Minimum optical phonon frequency and mean nearest-neighbour distance of crystals that contain zirconium

The following table gives calculated minimum optical phonon frequency and mean nearest-neighbour distance for 17 crystals that contain zirconium. The calculations used rVV10 and were carried out in the unnamed plane-wave code.

```
crystal             min. optical phonon at Γ (cm⁻¹)  mean nearest-neighbour distance (Å)
ZrO2 (R-3m)                                    27.2                                2.136
SrZrSnPbO6 (F-43m)                           -166.5                                2.244
ZrCu2Cl6 (R-3)                                 50.9                                2.285
ZrTiS6 (Pm)                                    41.7                                2.323
ZrPtS4 (P2/m)                                -106.8                                2.489
ZrTiP2Cl2 (Pm)                                102.7                                2.507
ZrPt3Se4S4 (P2/m)                            -109.0                                2.526
ZrSnS4 (P2/m)                                  32.0                                2.591
ZrSeS (P3m1)                                  105.8                                2.632
ZrHf2Se5S (P3m1)                               18.4                                2.681
ZrNbTe2S2 (P-6m2)                             -50.3                                2.742
Zr4Te3Se3S2 (P3m1)                             10.5                                2.746
Zr2TiWTe8 (C2/m)                               46.5                                2.832
Zr2TiTe6 (C2/m)                                48.4                                2.871
Zr2Te3Se (P3m1)                                10.5                                2.882
ZrTe2 (R-3m)                                   15.6                                2.936
ZrTe2 (CdI2 type)                              96.6                                2.937
```

No clear trend links minimum optical phonon frequency to mean nearest-neighbour distance in this set of crystals. Of the crystals listed, ZrSeS has the highest minimum optical phonon frequency (105.8 cm⁻¹) and SrZrSnPbO6 has the lowest minimum optical phonon frequency (-166.5 cm⁻¹). Negative entries in the frequency table are the usual shorthand for imaginary phonon frequencies. Any structure that shows one is not stable in this form.